# Calculated effective hole mass, band gap and effective electron mass for single layers

Below are the effective hole mass, band gap and effective electron mass of 8 single layers. All values were calculated with HSE06+D3 using VASP 6.6.1.

| crystal | hole mass (mₑ) | band gap (eV) | electron mass (mₑ) |
|---|---|---|---|
| InSiTe3 | 0.326 | 1.49 | 0.337 |
| YSiTe3 | 0.247 | 1.65 | 0.347 |
| In2TeSe | 0.238 | 1.93 | 0.182 |
| SiBiTe3 | 0.766 | 1.97 | 0.138 |
| Al2Se5 | 0.475 | 2.38 | 0.300 |
| SnS2 | 0.439 | 2.54 | 0.358 |
| InS | 4.008 | 2.63 | 0.240 |
| MgCl2 | 0.943 | 7.50 | 0.405 |

Crystals with a larger band gap mostly have a larger effective hole mass as well. One exception is In2TeSe: its band gap is larger than that of InSiTe3 (1.93 eV against 1.49 eV), yet its effective hole mass is smaller (0.238 mₑ against 0.326 mₑ).